## Bulk modulus, Young's modulus and lattice parameter a calculated for crystals of space group Pmm2 that contain germanium

All values of bulk modulus, Young's modulus and lattice parameter a in this table come from SevenNet-0 calculations performed with SevenNet 0.13.0 on 6 crystals of space group Pmm2 that contain germanium.

| crystal | bulk modulus (GPa) | Young's modulus (GPa) | a (Å) |
|---|---|---|---|
| ZrSi4Ge4SnC2 | 88 | 70.2 | 3.391 |
| SiGe | 71 | 85.8 | 3.950 |
| Si5Ge6Sn | 67 | 67.7 | 3.995 |
| SiGeSnPb | 51 | 36.5 | 4.318 |
| CsLaAl2Ge2 | 36 | 36.3 | 4.342 |
| GeSn2Pb | 35 | 19.7 | 4.476 |

In most cases, a higher Young's modulus goes together with a smaller lattice parameter a. One deviation concerns SiGe and ZrSi4Ge4SnC2, where the Young's modulus is higher for SiGe (85.8 GPa, compared with 70.2 GPa for ZrSi4Ge4SnC2) but the lattice parameter a of SiGe (3.950 Å) is larger than that of ZrSi4Ge4SnC2 (3.391 Å).